Here we have 20 crystals that contain selenium, and for each one the table lists the formation energy, bulk modulus and Young's modulus, which we calculated with MACE-MPA-0 in MACE.

```
crystal,formation energy (eV/atom),bulk modulus (GPa),Young's modulus (GPa)
ZnHgPb6Se8 (P2/m),-0.4864,25,36.7
Na2Pt4Se3S3 (Cm),-0.5934,33,28.4
MgHgTeSe (P3m1),-0.6021,38,39.1
Pb5Te4Se (R-3m),-0.4560,39,53.1
Li2Pd3Se8S (R-3m),-0.3059,41,26.4
NaHfCu3Se4 (P-43m),-0.7107,42,34.1
Sn4Pb2Se5S (Cm),-0.4734,44,50.9
MnIn2AgSeS3 (Cm),-0.4466,44,29.9
SnPb2SeS2 (P3m1),-0.5046,44,51.0
Pb7Se5S2 (R-3m),-0.5655,45,57.4
Mg5HgSe5S (Cm),-1.1016,45,43.9
Mg3Se2S (Cmc2_1),-1.3139,48,46.1
AlGaSe3 (R-3c),-0.5360,50,51.0
Zn6Cd6Te2SeS9 (P31m),-0.6466,51,51.2
ZnCd3SeS3 (Amm2),-0.6708,51,45.4
HfZnCu2Se4 (I-42m),-0.6136,59,40.9
ZnFe2Se4 (spinel),-0.3387,59,77.6
Zn4TeSe2O (P-42m),-0.7518,61,52.3
Mg6ZnCdSe8 (C2/m),-1.0332,62,91.0
Mg3Zn2Se5 (C2/m),-0.9079,65,95.8
```

For Young's modulus, the two ends are Mg3Zn2Se5 at 95.8 GPa and Li2Pd3Se8S at 26.4 GPa. There's a tendency here. Where the Young's modulus is higher, the bulk modulus is usually higher as well. If you compare Pb5Te4Se with HfZnCu2Se4, it goes against the trend. Pb5Te4Se has the higher Young's modulus (53.1 GPa against 40.9 GPa), and still its bulk modulus (39 GPa) is lower than that of HfZnCu2Se4 (59 GPa). For Pb5Te4Se and Zn4TeSe2O the Young's modulus hardly differs (53.1 GPa and 52.3 GPa), while the bulk modulus clearly does (39 GPa and 61 GPa). Averaged over the 8 crystals that contain zinc, the Young's modulus is 61.4 GPa, while the others come to 42.6 GPa.